Calculations with SevenNet-l3i5 in SevenNet 0.13.0 were carried out for 10 crystals of space group P2/m that contain oxygen, and the resulting longitudinal speed of sound and transverse speed of sound are collected below. These results do not show that every crystal listed can be made. Some of them exist only on paper.

| crystal | longitudinal speed of sound (km/s) | transverse speed of sound (km/s) |
|---|---|---|
| AlInCu2O4 | 6.2 | 3.0 |
| Cd4SiSnO8 | 5.5 | 2.6 |
| Mg4HfSnO8 | 6.5 | 3.6 |
| Hf2TiNbO8 | 6.7 | 3.4 |
| HfZn4SnO8 | 5.8 | 2.9 |
| AlGaSnO5 | 6.8 | 3.6 |
| Na3Co3GeO8 | 6.0 | 3.0 |
| MgZnSi2O6 | 7.3 | 3.3 |
| Hf2TiTaO8 | 6.0 | 3.1 |
| AlGaCu2O4 | 6.6 | 3.3 |

The longitudinal speed of sound and the transverse speed of sound tend to rise together, with a higher longitudinal speed of sound usually accompanied by a higher transverse speed of sound. An exception is seen for MgZnSi2O6 and Mg4HfSnO8: MgZnSi2O6 has the higher longitudinal speed of sound of the two (7.3 km/s against 6.5 km/s), yet its transverse speed of sound is lower (3.3 km/s against 3.6 km/s).